This table contains calculated band gaps for 8 crystals that contain phosphorus. Method: rev-vdW-DF2. Program: CP2K 2026.2. Lattice parameters and atomic positions come from an earlier relaxation with PBEsol. Mean atomic masses are taken from the formulas, not from the calculations.

| crystal | structure | mean atomic mass (u) | band gap (eV) |
|---|---|---|---|
| Ta5P6 | P6_3/mcm | 99.14 | 0.0 |
| Ga2In3As2P3 | Imm2 | 72.67 | 0.2 |
| Sn2P2IBr | Cm | 84.36 | 0.3 |
| AlBP2 | P3m1 | 24.93 | 0.4 |
| AlInP2 | P3m1 | 50.94 | 1.4 |
| GaAlP2 | Pmc2_1 | 39.66 | 1.5 |
| Al2GaAs2P | Imm2 | 50.75 | 1.5 |
| LuPO4 | I4_1/amd | 44.99 | 6.0 |

The band gap is largest for LuPO4 (6.0 eV) and smallest for Ta5P6 (0.0 eV). A higher mean atomic mass mostly goes with a smaller band gap in this set. The tendency does not hold in every case. Compare Al2GaAs2P and AlBP2: the former has the higher mean atomic mass (50.75 u against 24.93 u), but its band gap is larger (1.5 eV against 0.4 eV).